Each row holds one of 9 films that contain hafnium. The columns give electron affinity, ionisation energy and minimum direct gap. The values come from calculations with HSE06@PBE in GPAW. These calculations start from structures relaxed with PBE.

| crystal | crystal structure | film | electron affinity (eV) | ionisation energy (eV) | minimum direct gap (eV) |
|---|---|---|---|---|---|
| Ba2HfO4(001) | I4/mmm | 6.8 Å | 0.9 | 4.831 | 3.986 |
| Hf3W2O10(001) | – | 8 Å, W at the surface | 3.0 | 4.467 | 1.584 |
| HfPbS3(010) | Pnma | 5.7 Å | 3.7 | 6.390 | 2.784 |
| HfSiO4(010) | Cmmm | 9.8 Å | 5.1 | 8.090 | 3.046 |
| HfGeO4(010) | Cmmm | 13.4 Å | 5.7 | 8.699 | 3.034 |
| ZrHf3O8(010) | Immm | 10.3 Å | 3.7 | 8.206 | 4.621 |
| HfO2(001) | rutile | 4.8 Å | 1.9 | 6.039 | 4.107 |
| ZrHfO4(010) | Pmmn | 7.2 Å | 1.7 | 7.171 | 5.524 |
| HfSnO4(100) | C2/m | 10.5 Å | 4.0 | 7.305 | 3.497 |

Of the crystals in the table, HfGeO4(010) has the highest ionisation energy, at 8.699 eV. The lowest ionisation energy belongs to Hf3W2O10(001), at 4.467 eV. A higher ionisation energy mostly goes with a larger electron affinity. This is a tendency, not a strict rule. Compare ZrHfO4(010) with Hf3W2O10(001). The ionisation energy of ZrHfO4(010) is higher: 7.171 eV against 4.467 eV. The electron affinity of ZrHfO4(010) is smaller: 1.7 eV against 3.0 eV. The crystals ZrHfO4(010) and HfSnO4(100) have nearly the same ionisation energy, 7.171 eV and 7.305 eV. Their electron affinity differs clearly, with 1.7 eV for ZrHfO4(010) and 4.0 eV for HfSnO4(100).